The table lists the net spin moment per atom, density, degree of spin polarisation near the Fermi level and formation energy of 8 crystals that contain nickel, calculated with PBEsol in GPAW 26.7.0.

| crystal | net moment per atom (μB) | density (g/cm³) | degree of spin polarisation (%) | formation energy (eV/atom) |
|---|---|---|---|---|
| NiPd (WC type) | 0.53 | 10.714 | 82 | 0.1047 |
| SrVNiAs2 (I-4m2) | 0.20 | 6.061 | 62 | −0.7139 |
| FeCo2NiB2 (Cm) | 0.62 | 8.217 | 46 | −0.2931 |
| MnNiRhPb (F-43m) | 1.06 | 11.727 | 31 | 0.0865 |
| Co5NiIr2 (C2/m) | 1.12 | 13.272 | 31 | 0.0420 |
| CrNi5 (Cmmm) | 0.25 | 9.103 | 20 | −0.0073 |
| NiPt2Ru (Heusler) | 0.44 | 16.450 | 18 | 0.2681 |
| MnNiAuGe (F-43m) | 1.01 | 11.179 | 10 | 0.0673 |

- The density mostly rises with the formation energy: a higher formation energy tends to mean a higher density.
- NiPd and Co5NiIr2 run against this: NiPd has the higher formation energy (0.1047 eV/atom against 0.0420 eV/atom), yet its density is lower (10.714 g/cm³ against 13.272 g/cm³).
- The highest density in the table belongs to NiPt2Ru, 16.450 g/cm³, the lowest to SrVNiAs2, 6.061 g/cm³.